The following table holds formation energy and band gap of 8 crystals that contain yttrium, as computed with PBEsol in VASP 6.6.1.

<table>
<tr><th>crystal</th><th>formation energy (eV/atom)</th><th>band gap (eV)</th></tr>
<tr><td>LaYCd4Co4As4 (Pm)</td><td>-0.286</td><td>0.00</td></tr>
<tr><td>YScO3 (C2/m)</td><td>-3.566</td><td>3.80</td></tr>
<tr><td>Y4ZnAs4O (P-43m)</td><td>-1.502</td><td>0.00</td></tr>
<tr><td>Y2ScInF12 (I-42m)</td><td>-3.658</td><td>5.48</td></tr>
<tr><td>Y2Si2O7 (P2_1/c)</td><td>-3.341</td><td>4.95</td></tr>
<tr><td>YGa7N8 (Cmmm)</td><td>-0.366</td><td>0.00</td></tr>
<tr><td>CsYNi4As4 (C2/m)</td><td>-0.528</td><td>0.00</td></tr>
<tr><td>Gd3YCu2O8 (Amm2)</td><td>-2.765</td><td>0.00</td></tr>
</table>

The formation energy and the band gap tend to move in opposite directions: a higher formation energy usually comes with a smaller band gap. Compare Y2Si2O7 with YScO3: the formation energy of Y2Si2O7 is higher (-3.341 eV/atom against -3.566 eV/atom), and still its band gap is larger, at 4.95 eV against 3.80 eV. LaYCd4Co4As4 has the highest formation energy in the table, at -0.286 eV/atom, and Y2ScInF12 the lowest, at -3.658 eV/atom. We split the table: 3 crystals contain arsenic and average -0.772 eV/atom for the formation energy, the remaining ones -2.739 eV/atom.